Point defects in crystals that contain potassium: change in volume per atom and distance to the site's neighbours

For 8 point defects in crystals that contain potassium, the change in volume per atom and distance to the site's neighbours were calculated with PBE using GPAW 26.7.0, and the results are given below.

| crystal | crystal structure | defect | change in volume (%) | mean distance to neighbours (Å) |
|---|---|---|---|---|
| KMnF3 | cubic perovskite | 14.3% Cu | -2.18 | 2.169 |
| CsKF2 | P4/mmm | Tl-doped, cell of 32 atoms | -1.77 | 2.809 |
| KPt2Se3 | R-3m | Cu-doped, cell of 24 atoms | -0.60 | 2.549 |
| K2AgAs | Cmcm | Sr-doped, cell of 32 atoms | -0.47 | 3.747 |
| K2MnTe2 | Ibam | 12.5% Sb | -0.28 | 2.667 |
| KYS2 | R-3m | 12.5% As | 2.08 | 2.896 |
| KBr | R-3m | 6.25% Ba, −2.4% biaxial strain in the (111) plane | 2.18 | 3.290 |
| CsK5Cl6 | C2/m | 5.56% Te | 2.56 | 3.428 |

Among the listed crystals, the distance to the site's neighbours of Sr-doped K2AgAs is largest and that of KMnF3 with 14.3% Cu is smallest, with 3.747 Å and 2.169 Å respectively. The distance to the site's neighbours and the change in volume per atom largely increase together: the larger the change in volume per atom, the larger the distance to the site's neighbours in most cases. An exception to this tendency is KYS2 with 12.5% As: its change in volume per atom is larger than that of Sr-doped K2AgAs (2.08 % against -0.47 %), yet its distance to the site's neighbours is smaller (2.896 Å against 3.747 Å).